# Calculated band gap, volume per atom and density across crystals that contain zinc

The values of band gap, volume per atom and density in the table come from PBE+D3(BJ) calculations in VASP 6.6.1 on 15 crystals that contain zinc.

```
crystal     structure  band gap (eV)  volume per atom (Å³)  density (g/cm³)
Zn3As2          Pn-3m           0.00                  20.1             5.71
ZnHgNCl          P3m1           0.00                  21.2             6.19
ZnIn6SiN8        P3m1           0.00                  14.3             6.50
Ta2ZnS4         P-3m1           0.00                  16.9             7.82
ZnCdBrN           R3m           0.00                  16.7             6.75
Cs2Zn3SeN2     P6/mmm           0.44                  29.3             4.03
Zn2CdSnO4        Imm2           0.46                  15.8             5.61
Zn2AsBr            P2           0.46                  22.7             5.23
ZnSe2            Pa-3           0.75                  20.5             6.03
MgZnO2           Pmma           1.55                  11.3             4.47
MgZnSeS          P3m1           2.04                  22.5             3.70
ZnPS3            C2/m           2.08                  19.3             3.31
MgZnBr4          C2/m           3.33                  25.8             4.39
BaZnF4           R-3m           3.60                  15.4             5.00
ZnBe5O6            Cm           4.14                   7.6             3.74
```

Splitting the table, we find a mean band gap of 0.11 eV for the 4 crystals that contain nitrogen and of 1.67 eV for all others. A larger band gap tends to go with a lower density in this set. One exception involves ZnSe2 and Cs2Zn3SeN2. The band gap of ZnSe2 is larger (0.75 eV against 0.44 eV), but its density is higher (6.03 g/cm³ against 4.03 g/cm³). Measured band gaps are usually larger than those that PBE+D3(BJ) yields.